# Crystals that contain mercury and their calculated minimum direct gap and mean nearest-neighbour distance

Calculations with SCAN in VASP yielded the minimum direct gap and mean nearest-neighbour distance of 8 crystals that contain mercury, which are listed below. Unlike the other columns, the mean atomic mass is determined by the formula alone and is not a result of the calculations.

```
crystal        structure  mean atomic mass (u)  minimum direct gap (eV)  mean nearest-neighbour distance (Å)
HgZnTe2            P-4m2                 130.3                     0.19                                 2.69
MgHgTeSe            Pmm2                 107.9                     0.67                                 2.66
MgHgTe2            I-42d                 120.0                     1.03                                 2.79
MgHgSe2            I-42d                  95.7                     1.11                                 2.59
HgF2            fluorite                  79.5                     1.31                                 2.40
Mg2BeCd2HgSe6         Pm                  79.7                     1.46                                 2.47
Mg3HgO4             Cmmm                  42.2                     1.58                                 2.13
MgHgS2             I-42d                  72.3                     1.64                                 2.47
```

Crystals with a larger minimum direct gap tend to have a lower mean atomic mass. One departure from the trend involves MgHgTe2 and MgHgTeSe: MgHgTe2 has the larger minimum direct gap of the two (1.03 eV versus 0.67 eV) but the higher mean atomic mass (120.0 u versus 107.9 u). Descending the group, the minimum direct gap declines steadily (MgHgS2 1.64 eV, MgHgSe2 1.11 eV, MgHgTe2 1.03 eV). Those 3 crystals that contain tellurium show a mean minimum direct gap of 0.63 eV, whereas the others show 1.42 eV.